Below are calculated values of the mean nearest-neighbour distance and surface energy for 11 films that contain oxygen. The method throughout was PET-MAD-S 1.6, run in UPET.

| crystal | crystal structure | film | mean nearest-neighbour distance (Å) | surface energy (J/m²) |
|---|---|---|---|---|
| NaSbO3(10-11) | R-3 | 9.0 Å | 2.014 | 1.17 |
| ZnSnO3(11-20) | R3c | 10.7 Å | 1.975 | 1.57 |
| Li2SnO3(100) | Cmc2_1 | 15.1 Å | 1.919 | 0.72 |
| TiNbO4(100) | Cmmm | 13.4 Å | 1.903 | 0.66 |
| NaIO4(001) | I4_1/a | 14.7 Å | 1.902 | 0.26 |
| ZrTiO4(001) | P2/c | 5.2 Å | 1.892 | 1.21 |
| CoPtO2(11-20) | R-3m | 4.3 Å | 1.877 | 2.19 |
| Nb2O5(010) | Pmmn | 19.3 Å | 1.857 | 0.77 |
| TaAlO4(010) | Pbcn | 16.9 Å | 1.850 | 1.47 |
| MgWO4(001) | P2/c | 9.9 Å | 1.833 | 1.16 |
| CO2(100) | P4_12_12 | 6.0 Å | 1.278 | 0.17 |

Mean nearest-neighbour distance and surface energy do not appear to be connected in any clear way across these crystals. ZrTiO4(001) and CoPtO2(11-20) have almost the same mean nearest-neighbour distance (1.892 Å and 1.877 Å), yet their values of surface energy differ clearly: 1.21 J/m² against 2.19 J/m². Mean nearest-neighbour distance runs from 1.278 Å for CO2(100) up to 2.014 Å for NaSbO3(10-11).